**Calculated density, volume per atom and formation energy for crystals that contain mercury**

The table below lists the density, volume per atom and formation energy of 12 crystals that contain mercury, calculated with PBEsol in Quantum ESPRESSO.

```
crystal	density (g/cm³)	volume per atom (Å³)	formation energy (eV/atom)
Zn3HgPbS5 (R3m)	5.586	22.7	-0.5370
ZnHgSe2O8 (Pm)	5.862	13.0	-0.7453
Cd3HgTe2SeS (P3m1)	6.163	30.4	-0.3701
Zn4Hg4Se3S5 (Cm)	6.508	23.3	-0.4460
Zn2HgTe3 (P3m1)	6.566	30.1	-0.2809
CdHgTeS (R3m)	6.606	29.7	-0.2558
Zn3Hg3Te4Se2 (P3m1)	6.922	29.3	-0.2655
HgZnTe2 (R-3m)	8.719	24.8	-0.1032
HgPdPb2O4 (P4/mmm)	9.180	17.8	-0.5735
Zr3Nb3Hg2 (R32)	10.194	19.4	-0.0893
ZnCu2Hg (Pmmm)	11.655	14.0	0.0123
AuHg (NiAs type)	14.917	22.1	0.0097
```

Where a crystal has a higher density than another, its formation energy is in most cases higher as well. A counterexample is given by HgPdPb2O4 and Zn2HgTe3. Although HgPdPb2O4 has the higher density (9.180 g/cm³ against 6.566 g/cm³), a lower formation energy is obtained for it (−0.5735 eV/atom against −0.2809 eV/atom). The lowest formation energy is obtained for ZnHgSe2O8 (−0.7453 eV/atom) and the highest formation energy for ZnCu2Hg (0.0123 eV/atom). The mean formation energy is −0.4567 eV/atom for the 4 crystals that contain selenium and −0.2272 eV/atom for all others in the table.